## Calculated Poisson's ratio, elastic constant C44, density of states near the Fermi level and longitudinal speed of sound for crystals of two elements

Below are the Poisson's ratio, elastic constant C44, density of states near the Fermi level and longitudinal speed of sound of 13 crystals of two elements. We calculated them with PBEsol, using VASP.

| crystal | Poisson's ratio | C44 (GPa) | DOS within 0.2 eV of the Fermi level (states/eV per atom) | longitudinal speed of sound (km/s) |
|---|---|---|---|---|
| NbRu3 (Cu3Au type) | 0.294 | 187.50 | 1.09 | 6.5 |
| PtRu5 (P-6m2) | 0.282 | 139.85 | 0.91 | 6.3 |
| Be5Pd (F-43m) | 0.150 | 134.07 | 0.14 | 8.4 |
| LiPt7 (Fm-3m) | 0.335 | 117.71 | 1.06 | 4.4 |
| Ni2B (I4/mcm) | 0.322 | 97.60 | 0.60 | 7.2 |
| AlRu (P2_13) | 0.319 | 97.33 | 0.76 | 6.4 |
| NbW2 (cubic Laves) | 0.364 | 94.29 | 1.15 | 5.0 |
| Ta3Sb (Pm-3n) | 0.304 | 70.41 | 0.35 | 4.6 |
| AlB2 (P6/mmm) | 0.229 | 47.03 | 0.12 | 10.9 |
| Zr3Tl (Pm-3n) | 0.278 | 45.49 | 0.96 | 4.5 |
| Li3Cu (Cu3Au type) | 0.308 | 21.09 | 0.37 | 4.3 |
| Cd3Pd2 (P-3m1) | 0.390 | 17.58 | 0.38 | 3.8 |
| PtSn (CsCl type) | 0.482 | 3.57 | 0.52 | 3.3 |

Crystals with a higher longitudinal speed of sound tend to have a lower Poisson's ratio. The rule is not strict. Ni2B is an exception. Its longitudinal speed of sound is higher than that of Zr3Tl (7.2 km/s against 4.5 km/s). Yet its Poisson's ratio is higher: 0.322 against 0.278. Another counter-example is NbW2 compared with Li3Cu. The higher longitudinal speed of sound belongs to NbW2, with 5.0 km/s against 4.3 km/s. Even so, NbW2 has a Poisson's ratio of 0.364, which is higher than the 0.308 of Li3Cu. The longitudinal speed of sound ranges from 3.3 km/s for PtSn to 10.9 km/s for AlB2.